### Results for crystals that contain silicon: bulk modulus and density

Below are 10 crystals that contain silicon. For each, the bulk modulus and density were calculated. The calculations used PET-OMat-S in UPET.

```
crystal                bulk modulus (GPa)  density (g/cm³)
Ni6MoSi6 (P6/mmm)                   193.7              6.6
CoPdPt2Si4 (Pm)                     170.6              9.7
NbVW2Si4Ge4 (Pmma)                  169.4              8.6
Ni2Pt2Si3Ge (I4mm)                  157.5             10.1
HfNbSiGe (Pmmm)                     136.7              8.8
Nb4Zn3Al6Si3 (Pmm2)                 129.3              5.5
Nb4Zn2Al6AgSi3 (Pmm2)               128.4              5.6
ZrHf3Si4Ge4 (C222)                  122.3              8.3
YAl2SiGe (P-3m1)                     71.4              3.9
Si3Sn (Fmm2)                         63.4              3.4
```

The density ranges from 3.4 g/cm³ for Si3Sn to 10.1 g/cm³ for Ni2Pt2Si3Ge. In most pairs of crystals, the one with the higher density also has the higher bulk modulus. Ni2Pt2Si3Ge is an exception. Its density is higher than that of Ni6MoSi6, 10.1 g/cm³ against 6.6 g/cm³. Yet its bulk modulus is lower, 157.5 GPa against 193.7 GPa. Another counterexample is ZrHf3Si4Ge4 compared with Nb4Zn3Al6Si3. ZrHf3Si4Ge4 has the higher density (8.3 g/cm³ vs. 5.5 g/cm³). Its bulk modulus is lower (122.3 GPa vs. 129.3 GPa).

Not every crystal here is known to be makeable. Some exist only on paper. Calculations like these cannot settle that.